# Calculated density of states near the Fermi level and density of crystals that contain lead

Here we look at 10 crystals that contain lead. Their density of states near the Fermi level and density, as listed below, are results of calculations with WC, performed in GPAW.

| crystal | structure | DOS within 0.2 eV of the Fermi level (states/eV per atom) | density (g/cm³) |
|---|---|---|---|
| NbPb2 | P6_222 | 0.597 | 12.45 |
| GeSn2Pb | P3m1 | 0.212 | 6.53 |
| YPbBi2 | P4/mmm | 0.569 | 10.32 |
| Si3Pb | R3m | 0.115 | 4.98 |
| Fe6SiPb | R-3m | 0.822 | 9.61 |
| GePbP2 | I-42d | 0.046 | 6.16 |
| GeSnPb2 | P-4m2 | 0.199 | 7.27 |
| CaPbBi2 | P4/mmm | 0.595 | 9.32 |
| LaPbBi2 | P4/mmm | 0.609 | 10.57 |
| BaPbBi2 | P4/mmm | 0.668 | 9.71 |

Of the crystals in the table, Fe6SiPb has the highest density of states near the Fermi level, 0.822 states/eV per atom, and GePbP2 has the lowest, 0.046 states/eV per atom. In most cases, a crystal whose density of states near the Fermi level is higher also has a density that is higher.

The trend does not hold for Fe6SiPb and NbPb2. Although the density of states near the Fermi level of Fe6SiPb is higher (0.822 states/eV per atom compared with 0.597 states/eV per atom), its density of 9.61 g/cm³ is lower than the 12.45 g/cm³ of NbPb2. For NbPb2 the density of states near the Fermi level is 0.597 states/eV per atom and for CaPbBi2 it is 0.595 states/eV per atom, almost the same value. The density, on the other hand, is 12.45 g/cm³ for NbPb2 and 9.32 g/cm³ for CaPbBi2. The 3 crystals that contain germanium have a mean density of states near the Fermi level of 0.152 states/eV per atom, while the others have a mean of 0.568 states/eV per atom.